The table lists the minimum direct gaps of 11 crystals that contain tellurium, as calculated with RPBE in GPAW 26.7.0. The geometries used here were obtained from an earlier relaxation with PBEsol. The mean atomic mass was obtained from the formula, not from the calculations.

```
crystal             minimum direct gap (eV)  mean atomic mass (u)
Ge2Bi2Te4Se (Cm)                      0.300                   128
BiSbTe2S (Cm)                         0.359                   124
MgTe3 (P-42_1m)                       0.649                   102
ZnCdTeSe (R3m)                        0.916                    96
ZnTe (P6_3mc)                         1.482                    96
Zn6TeSe3S2 (C2)                       1.564                    68
ZnBeTeSe (R3m)                        1.657                    70
K2TeI3Br3 (R3m)                       1.804                    92
HfTeO4 (Cmmm)                         1.810                    62
CsTeCN (Pnma)                         3.154                    72
BeTe (zinc blende)                    3.927                    68
```

Crystals with a larger minimum direct gap mostly have a lower mean atomic mass. One exception is given by CsTeCN and Zn6TeSe3S2, with values of minimum direct gap of 3.154 eV and 1.564 eV and values of mean atomic mass of 72 u and 68 u. Here the crystal with the larger minimum direct gap, CsTeCN, has the higher mean atomic mass.